In Quantum ESPRESSO 7.5, we ran PBE calculations on 11 crystals of four elements. The table holds the resulting net spin moments per atom. The column with the mean atomic mass was not calculated in the simulations but taken from the formula of each crystal.

| crystal | net moment per atom (μB) | mean atomic mass (u) |
|---|---|---|
| MnFeCoSi (F-43m) | 1.001 | 49.5 |
| Zr2HfVO8 (Pmm2) | 0.083 | 45.0 |
| TiAl2Co4W (P4/mmm) | 0.477 | 65.2 |
| HfTi2VO8 (P422) | 0.083 | 37.8 |
| CrInH2O4 (Pm) | 0.375 | 29.1 |
| LuCrFeO4 (R3m) | 1.083 | 49.5 |
| InFe2Co4Ge (R-3m) | 1.374 | 66.9 |
| LiFeP2O7 (P2_1) | 0.455 | 21.5 |
| CoPbSO (Cmcm) | 0.750 | 78.5 |
| Sr3Fe2CuO6 (P4/mmm) | 0.556 | 44.5 |
| Li4CoCuO4 (P2/m) | 0.200 | 21.4 |

The mean atomic mass and the net spin moment per atom tend to move together in this table, although not every pair of crystals follows the pattern. Zr2HfVO8 and LiFeP2O7 go against this tendency. The mean atomic mass is 45.0 u for Zr2HfVO8 and 21.5 u for LiFeP2O7, so it is higher for Zr2HfVO8, but the net spin moment per atom of Zr2HfVO8 is smaller: 0.083 μB compared with 0.455 μB.